Results for point defects in crystals that contain phosphorus: gap between filled and empty levels, outward shift of the neighbours and maximum shift of a host atom

The table lists the gap between filled and empty levels, outward shift of the neighbours and maximum shift of a host atom of 6 point defects in crystals that contain phosphorus, calculated with PBE in VASP.

```
crystal      crystal structure                                                       defect  gap between filled and empty levels (eV)  mean outward shift of neighbours (Å)  max. shift of a host atom (Å)
Ga3InAsP3                 P3m1                           P-on-As antisite, cell of 32 atoms                                       0.6                                -0.059                          0.070
GaIn2As2P                 P3m1  Ga-on-As antisite (next to 3 Ga and 1 In), cell of 24 atoms                                       0.0                                 0.023                          0.085
AlGa4InP6                 P3m1            In-on-Ga antisite (site 2 of 4), cell of 36 atoms                                       1.0                                 0.139                          0.143
Al3Ga2InP6                P31m                          In-on-Al antisite, cell of 36 atoms                                       1.5                                 0.141                          0.150
Al2In3As2P3                R3m                  As vacancy (next to 4 Al), cell of 29 atoms                                       0.0                                -0.176                          0.321
In4Sb2AsP                   Pm          In vacancy (next to 1 P and 3 Sb), cell of 31 atoms                                       0.0                                -0.433                          0.729
```

The gap between filled and empty levels mostly rose with the outward shift of the neighbours across the table. Against this, the Ga-on-As antisite in GaIn2As2P had a larger outward shift of the neighbours than the P-on-As antisite in Ga3InAsP3 (0.023 Å and -0.059 Å), while its gap between filled and empty levels was smaller (0.0 eV and 0.6 eV). For the 3 entries that contain aluminium, the mean gap between filled and empty levels came to 0.8 eV. For the others it came to 0.2 eV.